The table below lists the elastic constant C11, transverse speed of sound, Young's modulus and elastic constant C44 of 19 crystals that contain aluminium, all calculated with SevenNet-l3i5 in SevenNet 0.13.0.

| crystal | C11 (GPa) | transverse speed of sound (km/s) | Young's modulus (GPa) | C44 (GPa) |
|---|---|---|---|---|
| Al2Hg3S6 (R3) | 55 | 1.7 | 38.61 | 13.36 |
| AlGaIn2Sb4 (R3m) | 58 | 1.7 | 38.49 | 12.42 |
| AlIn4Sb5 (R3m) | 59 | 1.6 | 35.18 | 11.24 |
| AlInS3 (P6_3/mmc) | 113 | 2.7 | 74.93 | 39.40 |
| AlGa4InP6 (P3m1) | 119 | 3.1 | 93.52 | 30.42 |
| ZrAl3 (Cu3Au type) | 138 | 2.6 | 74.81 | 27.37 |
| AlGa2P3 (I-4m2) | 140 | 3.4 | 102.62 | 53.03 |
| AlInCu2O4 (P-3m1) | 188 | 2.9 | 129.52 | 27.78 |
| Sc5AlN6 (P31m) | 198 | 4.0 | 152.11 | 117.62 |
| AlInCdO4 (R3m) | 203 | 2.6 | 108.72 | 26.84 |
| CrAlMo (I4mm) | 212 | 2.9 | 156.22 | 74.95 |
| AlIn3N4 (P3m1) | 221 | 3.1 | 152.15 | 49.90 |
| Sc3AlCd2O8 (R-3m) | 241 | 3.4 | 146.42 | 48.14 |
| AlFe2Mo (Heusler) | 272 | 2.6 | 148.51 | 78.02 |
| YAlIn2O6 (R3) | 281 | 3.3 | 175.46 | 65.57 |
| Ta5Al2C3 (R-3m) | 290 | 2.5 | 204.62 | 83.54 |
| SrZrAl2O6 (P4/mmm) | 300 | 4.6 | 281.52 | 122.59 |
| YSc2AlN4 (I4/mmm) | 313 | 5.1 | 296.57 | 124.48 |
| AlInO3 (R3c) | 347 | 3.9 | 233.11 | 83.13 |

Of all the crystals listed, YSc2AlN4 has the highest Young's modulus (296.57 GPa) and AlIn4Sb5 the lowest (35.18 GPa). The Young's modulus tends to follow the elastic constant C11, being higher for most crystals whose elastic constant C11 is higher. AlFe2Mo and CrAlMo run against this tendency. Although the elastic constant C11 of AlFe2Mo is higher, 272 GPa as against 212 GPa, its Young's modulus (148.51 GPa) is lower than that of CrAlMo (156.22 GPa).